## Crystals of the ReO3 type: density, band gap and lattice parameter a

The following table holds calculated values. It gives the density, band gap and lattice parameter a for 8 crystals of the ReO3 type. The calculations used r2SCAN in GPAW. The column for mean atomic mass needs no calculation. It is taken from the chemical formula.

| crystal | density (g/cm³) | mean atomic mass (u) | band gap (eV) | a (Å) |
|---|---|---|---|---|
| AlF3 | 3.0 | 21.0 | 8.54 | 3.61 |
| ScF3 | 2.6 | 25.5 | 6.98 | 4.03 |
| YF3 | 2.9 | 36.5 | 8.00 | 4.35 |
| ScCl3 | 2.1 | 37.8 | 3.07 | 4.96 |
| InF3 | 4.0 | 43.0 | 4.88 | 4.14 |
| WO3 | 7.0 | 58.0 | 0.94 | 3.79 |
| WS3 | 4.6 | 70.0 | 0.00 | 4.66 |
| WSe3 | 5.9 | 105.2 | 0.00 | 4.91 |

Where the mean atomic mass is higher, the density is usually higher too. ScCl3 and AlF3 form an exception. ScCl3 has the higher mean atomic mass of the two, with 37.8 u against 21.0 u. Its density, however, is lower, with 2.1 g/cm³ against 3.0 g/cm³.

The lower density of ScCl3 comes from the room its atoms take up. Its volume per atom is 30.52 Å³, against 11.81 Å³ for AlF3. This holds although ScCl3 has the heavier atoms. Density is the ratio of mean atomic mass to volume per atom. The mean density is 5.8 g/cm³ for the 3 crystals that contain tungsten. It is 2.9 g/cm³ for all other crystals.